Table of density and mean nearest-neighbour distance: crystals that contain tungsten

The table gives density and mean nearest-neighbour distance for 17 crystals that contain tungsten, calculated with PBE in VASP. Mean atomic mass is not a calculated result. It follows from the formula.

\begin{tabular}{lrrrr}
\hline
crystal & structure & mean atomic mass (u) & density (g/cm³) & mean nearest-neighbour distance (Å) \\
\hline
TiWO5 & I4mm & 44.5 & 4.16 & 1.86 \\
IrWO6 & P4/mmm & 59.0 & 7.10 & 1.90 \\
Li6WO6 & R-3 & 24.7 & 4.09 & 1.92 \\
NbWO5 & Pmmm & 51.0 & 6.15 & 1.93 \\
NbW2O8 & Cmmm & 53.5 & 7.50 & 1.95 \\
WMoO4 & Pc & 57.3 & 9.22 & 2.04 \\
FeW2B2 & Immm & 89.0 & 14.24 & 2.11 \\
W2C & P-31m & 126.6 & 16.60 & 2.11 \\
KNbZnWO6 & F-43m & 47.7 & 6.30 & 2.14 \\
TaW2N3 & P-62c & 98.4 & 15.49 & 2.21 \\
TaWGe2 & R-3m & 127.5 & 11.99 & 2.59 \\
CuW & P4/nmm & 123.7 & 14.27 & 2.60 \\
Co2RhW & P4/mmm & 101.2 & 13.33 & 2.60 \\
TaWGe2 & P4/mmm & 127.5 & 12.00 & 2.60 \\
TiCu4W3 & I4mm & 106.7 & 12.33 & 2.60 \\
W3Mo & R-3m & 161.9 & 16.72 & 2.75 \\
TaNb4W2Mo3 & Amm2 & 120.8 & 11.85 & 2.75 \\
\hline
\end{tabular}

A higher mean atomic mass tends to go with a larger mean nearest-neighbour distance, though not in every case. One exception: IrWO6 has a higher mean atomic mass than KNbZnWO6, 59.0 u against 47.7 u, but a smaller mean nearest-neighbour distance, 1.90 Å against 2.14 Å. W2C is another exception. It has the higher mean atomic mass (126.6 u against 101.2 u for Co2RhW), yet its mean nearest-neighbour distance is smaller, at 2.11 Å against 2.60 Å. W2C and TaWGe2 (R-3m) have nearly the same mean atomic mass (126.6 u and 127.5 u) but clearly different mean nearest-neighbour distance: 2.11 Å against 2.59 Å.